How crystals of three elements compare in density, formation energy and volume per atom

For 10 crystals of three elements, we calculated the density, formation energy and volume per atom. The calculations used MACE-MPA-0 and were carried out in MACE.

```
crystal   structure  density (g/cm³)  formation energy (eV/atom)  volume per atom (Å³)
Ge2SnTe3         Cm              5.9                      −0.169                30.359
ThHf2O6        C2/m              8.5                      −3.812                14.922
Pt6SiGe2      P-62m             16.1                      −0.452                15.385
MgSnO2       P2_1/m              4.4                      −1.942                16.587
HfSi3O8         P-4              3.0                      −3.061                17.903
Lu2SnTe       I-42d              6.2                      −0.417                40.021
GaAlP2           Cm              3.1                      −0.524                20.932
ScBiO3           Cc              7.0                      −2.521                14.309
Cu2GeSe3       Imm2              5.4                      −0.253                22.209
ZrInN2       P4/mmm              7.6                      −0.579                12.776
```

In most cases, the crystals with the higher formation energy also show the larger volume per atom. ZrInN2 and HfSi3O8 break the pattern. The formation energy of ZrInN2, −0.579 eV/atom, is higher than the −3.061 eV/atom of HfSi3O8. Even so, its volume per atom is smaller: 12.776 Å³ against 17.903 Å³. The mean formation energy comes to −2.834 eV/atom for the 4 crystals that contain oxygen. It comes to −0.399 eV/atom for all the others. The formation energy spans a range from −3.812 eV/atom for ThHf2O6 to −0.169 eV/atom for Ge2SnTe3.